The surface energy and mean nearest-neighbour distance of films that contain fluorine from calculation

For 9 films that contain fluorine, the surface energy and mean nearest-neighbour distance were computed at the PET-MAD-S 1.6+D3(BJ) level with UPET 0.3.1. The values are given in the table.

| crystal | crystal structure | film | surface energy (J/m²) | mean nearest-neighbour distance (Å) |
|---|---|---|---|---|
| Al4N3F3(100) | C2 | 4.1 Å | 2.254 | 1.852 |
| MgZnF4(100) | Cmmm | 13.4 Å | 0.748 | 1.964 |
| CsLaNF(11-20) | R3m | 3.9 Å | 0.627 | 2.397 |
| KF(110) | rock salt | 11.3 Å | 0.591 | 2.587 |
| SrCa2F6(110) | Immm | 13.0 Å | 0.556 | 2.362 |
| SrF2(111) | fluorite | 13.5 Å | 0.549 | 2.484 |
| NaF(001) | rock salt | 6.9 Å | 0.530 | 2.279 |
| SrPbF4(11-20) | R-3m | 4.2 Å | 0.494 | 2.324 |
| CsRbTiF6(11-20) | P3m1 | 12.1 Å | 0.441 | 2.088 |

The surface energy ranged from 0.441 J/m² for CsRbTiF6(11-20) to 2.254 J/m² for Al4N3F3(100). The surface energy and the mean nearest-neighbour distance did not follow each other in any evident way.